Calculated longitudinal speed of sound and elastic constant C12 for crystals that contain gallium

The longitudinal speed of sound and elastic constant C12 of 13 crystals that contain gallium were calculated with PET-OMat-S, using UPET, and are collected in the table.

```
crystal        structure  longitudinal speed of sound (km/s)  C12 (GPa)
LiGaTe2              R3m                                 2.9      22.85
CaLiGa             P-6m2                                 4.1      23.18
Ga2InAs2P          I-4m2                                 4.6      23.32
Ga2InBi2P          I-4m2                                 3.1      24.54
AlGaInSb3         P6_3mc                                 3.8      31.23
GaAs                Pa-3                                 4.4      31.46
LiGaGe      half-Heusler                                 4.4      32.44
GaIn5As3P3          P3m1                                 4.3      38.13
Ga5AsP4              R3m                                 5.6      41.41
Ga2CS               P3m1                                 5.5      53.45
YGaIn3N5             R3m                                 5.3      83.18
Y2ScGaN4           P-42m                                 6.2     104.53
NbGaNi2           P4/mmm                                 5.5     143.53
```

Among the entries, the highest elastic constant C12 belongs to NbGaNi2, at 143.53 GPa, and the lowest to LiGaTe2, at 22.85 GPa. Crystals with a higher elastic constant C12 tend to have a higher longitudinal speed of sound. Comparing GaIn5As3P3 with Ga2InAs2P gives a counterexample. The elastic constant C12 of GaIn5As3P3 (38.13 GPa) exceeds that of Ga2InAs2P (23.32 GPa), while the longitudinal speed of sound of GaIn5As3P3 (4.3 km/s) is lower than that of Ga2InAs2P (4.6 km/s). Not all of these crystals are necessarily accessible. Calculations of this kind do not decide the question, and some crystals exist only on paper.